Below are band gaps of 11 crystals of space group P2_1/c. None of the values is measured. They were computed in GPAW 26.7.0 with PBE. These calculations start from structures relaxed with r2SCAN. The formula determines the mean atomic mass. No calculation was involved.

| crystal | band gap (eV) | mean atomic mass (u) |
|---|---|---|
| Na3LuF6 | 5.796 | 36 |
| ZrSe2 | 0.304 | 83 |
| Na3ScF6 | 7.190 | 23 |
| K2SnCl6 | 2.911 | 46 |
| SiS2O6 | 5.402 | 21 |
| K2TiCl6 | 2.186 | 38 |
| Ag2Te | 0.000 | 114 |
| K2TeCl6 | 2.788 | 46 |
| PbSe2O5 | 3.183 | 56 |
| GeS2O6 | 3.171 | 26 |
| CuP2 | 0.835 | 42 |

The trend is negative. A larger band gap usually comes with a lower mean atomic mass. Not every pair fits. For PbSe2O5, the band gap is 3.183 eV, larger than the 2.186 eV of K2TiCl6. Its mean atomic mass of 56 u is higher than the 38 u of K2TiCl6. The largest band gap belongs to Na3ScF6, at 7.190 eV. The smallest belongs to Ag2Te, at 0.000 eV.